# Table of volume per atom and density for crystals that contain nitrogen

The table below lists the volume per atom and density of 7 crystals that contain nitrogen, all calculated with BLYP in VASP.

\begin{tabular}{lrrr}
\hline
crystal & structure & volume per atom (Å³) & density (g/cm³) \\
\hline
Ta5NbN6 & P-6 & 12.046 & 12.4 \\
HfMoCN & R3m & 11.625 & 10.7 \\
NbN & WC type & 11.545 & 7.7 \\
AgPN2 & I-42d & 11.643 & 5.9 \\
Sc4InN5 & I4/mmm & 12.220 & 5.0 \\
Ti3AlN & Pm-3m & 14.511 & 4.2 \\
Ti2CN & R3m & 13.011 & 3.9 \\
\hline
\end{tabular}

- Volume per atom and density tend to move in opposite directions here. The crystals with a larger volume per atom mostly show a lower density.
- This does not hold for Ta5NbN6 and NbN, though: the volume per atom of Ta5NbN6 is larger (12.046 Å³ compared with 11.545 Å³), yet its density is higher than that of NbN (12.4 g/cm³ compared with 7.7 g/cm³).
- Ta5NbN6 comes out denser than NbN despite its larger volume per atom. This follows from the mean atomic mass: 90.1 u for Ta5NbN6, 53.5 u for NbN. With density equal to mass over volume per atom, the heavier atoms win.
- The volume per atom hardly differs between HfMoCN (11.625 Å³) and AgPN2 (11.643 Å³), yet the density does: 10.7 g/cm³ against 5.9 g/cm³.
- The largest volume per atom belongs to Ti3AlN (14.511 Å³), the smallest to NbN (11.545 Å³).